**Calculated change in volume per atom and maximum gap near the Fermi level for point defects in crystals that contain oxygen**

The table lists change in volume per atom and maximum gap near the Fermi level for 8 point defects in crystals that contain oxygen, calculated with PBE in CP2K.

```
crystal,crystal structure,defect,change in volume (%),max. gap near the Fermi level (eV)
ZrTiPb2O6,P4mm,16.7% P,19.409,0.744
WO3,P4/nmm,12.5% Nb,1.485,0.816
VBi2AsO8,I-4,"Si-doped, cell of 24 atoms",1.600,1.463
SrTiO3,cubic perovskite,"Rb-doped, cell of 40 atoms",0.700,1.797
Sr2CaO3,P-3m1,"8.33% N, −2.4% biaxial strain in the (0001) plane",0.747,2.397
YTaO4,P2_1,"La-doped, cell of 24 atoms",1.783,3.045
KScO2,R-3m,25% Hf,0.423,3.716
HfO2,Pca2_1,12.5% Zr,0.589,4.241
```

The change in volume per atom and the maximum gap near the Fermi level tend to move in opposite directions across the table. La-doped YTaO4 and WO3 with 12.5% Nb go against this: La-doped YTaO4 has the larger change in volume per atom (1.783 % against 1.485 %), yet its maximum gap near the Fermi level is larger, 3.045 eV against 0.816 eV. HfO2 with 12.5% Zr has the largest maximum gap near the Fermi level in the table, 4.241 eV, and ZrTiPb2O6 with 16.7% P the smallest, 0.744 eV.